## Crystals that contain silver: calculated volume per atom and density

For 15 crystals that contain silver, the volume per atom and density were calculated with PBEsol in the unnamed code. The results are given in the following table. It should be kept in mind that the mean atomic mass follows from the composition and was not calculated.

\begin{tabular}{lrrrr}
\hline
crystal & structure & mean atomic mass (u) & volume per atom (Å³) & density (g/cm³) \\
\hline
NaYAg5Ir5 & Cmm2 & 134.36 & 18.30 & 12.2 \\
Ta2AgSb3 & P-4m2 & 139.17 & 20.34 & 11.4 \\
In2NiCuAgPd3 & Pm & 97.38 & 15.14 & 10.7 \\
In2Ag9Bi & P2/m & 117.45 & 18.40 & 10.6 \\
CuAgPdSn & Pm & 99.14 & 15.86 & 10.4 \\
Ni2CuAg3Sn2 & Amm2 & 92.75 & 15.56 & 9.9 \\
In4Ag3Bi & Pm & 123.98 & 22.97 & 9.0 \\
Ag2Sn & antifluorite & 111.48 & 21.87 & 8.5 \\
AgSn & NiAs type & 113.29 & 22.48 & 8.4 \\
Ti3Co4Ag & C2/m & 60.90 & 12.61 & 8.0 \\
MnAg6O4 & P6\_3mc & 69.65 & 14.63 & 7.9 \\
Ag4Sb4Se7S & R3m & 93.96 & 22.49 & 6.9 \\
LiAgO2 & R-3m & 36.70 & 10.32 & 5.9 \\
Al8Cu2AgAu & C222 & 53.98 & 15.92 & 5.6 \\
Al2TlAgF8 & I4/mmm & 43.18 & 13.40 & 5.4 \\
\hline
\end{tabular}

At 22.97 Å³, the volume per atom of In4Ag3Bi is the largest in this set. That of LiAgO2, at 10.32 Å³, is the smallest. As a rule, though not without exceptions, the crystals with the larger volume per atom are also those with the higher mean atomic mass. One exception is Ag4Sb4Se7S, compared with NaYAg5Ir5. Although the volume per atom of Ag4Sb4Se7S is larger (22.49 Å³ against 18.30 Å³), its mean atomic mass (93.96 u) is lower than that of NaYAg5Ir5 (134.36 u). A further exception concerns Al8Cu2AgAu and In2NiCuAgPd3: Al8Cu2AgAu has the larger volume per atom (15.92 Å³ against 15.14 Å³), yet its mean atomic mass (53.98 u) is lower than that of In2NiCuAgPd3 (97.38 u). For CuAgPdSn and Al8Cu2AgAu, the volume per atom differs only slightly (15.86 Å³ against 15.92 Å³), whereas the mean atomic mass differs markedly (99.14 u against 53.98 u).